Band gaps for a set of crystals of space group R3m that contain sulfur

Here we give the band gaps of 10 crystals of space group R3m that contain sulfur. The values come from WC calculations in Elk 10.4.9. The atomic positions and cells had been relaxed with PBEsol before these runs. Note one point about the mean atomic mass. It is taken from the formula, not calculated.

| crystal | mean atomic mass (u) | band gap (eV) |
|---|---|---|
| NbVCS | 46.98 | 0.00 |
| MgZnSeS | 50.18 | 1.83 |
| Cd2SeS | 83.96 | 0.56 |
| CdHgSeS | 106.01 | 0.00 |
| HgPbSeS | 129.71 | 0.42 |
| LiNiSO | 28.42 | 0.00 |
| Zn2TeS | 72.60 | 0.24 |
| Zn2SeS | 60.45 | 1.38 |
| Tl3AsS3 | 112.03 | 0.71 |
| Hg2TeS | 140.21 | 0.00 |

The band gap averages 1.15 eV over the 3 crystals that contain zinc. Over the other crystals it averages 0.24 eV. In this table, the mean atomic mass and the band gap show no clear relation.

Expect the WC band gaps to be somewhat smaller than measured values, as is usual.